This table lists density of states near the Fermi level and density for 18 crystals that contain copper, all calculated with PBEsol in VASP 6.6.1.

```
crystal      structure  DOS within 0.2 eV of the Fermi level (states/eV per atom)  density (g/cm³)
InCuTe2           R-3m                                                        0.6             7.51
AlCuPt6         P4/mmm                                                        0.9            18.22
Al4CuAg         P4/mmm                                                        0.3             4.46
CsCoCuS2         I-4m2                                                        0.8             5.24
Fe2Co3Cu3         P4mm                                                        0.8             9.06
In2Cu           I4/mcm                                                        0.4             8.47
AlCu3            Fm-3m                                                        0.3             7.51
CuAu2Sn          P-6m2                                                        0.3            12.37
Zr2Hf2CuAu        C2/m                                                        0.6            11.47
GaCu3O3            R32                                                        0.8             6.43
LaYCu2Sb4         P4mm                                                        0.3             7.60
Zr3Al3Cu2Pd      P-62m                                                        0.5             6.54
Al2Co2CuPt       P-4m2                                                        1.2             7.88
Ba2CuCl2O2      I4/mmm                                                        0.1             5.43
NbCu          I4_1/amd                                                        1.1             8.87
NiCu2AuSn2        I4mm                                                        0.3            10.66
Al4Cu             Immm                                                        0.4             3.78
LiGaCuAu         F-43m                                                        0.3            10.16
```

As far as this table goes, density of states near the Fermi level and density look unrelated. Of the crystals listed, 4 contain gold. Their density averages 11.16 g/cm³, against 7.64 g/cm³ for the remaining ones. The range of density runs from 3.78 g/cm³ for Al4Cu up to 18.22 g/cm³ for AlCuPt6.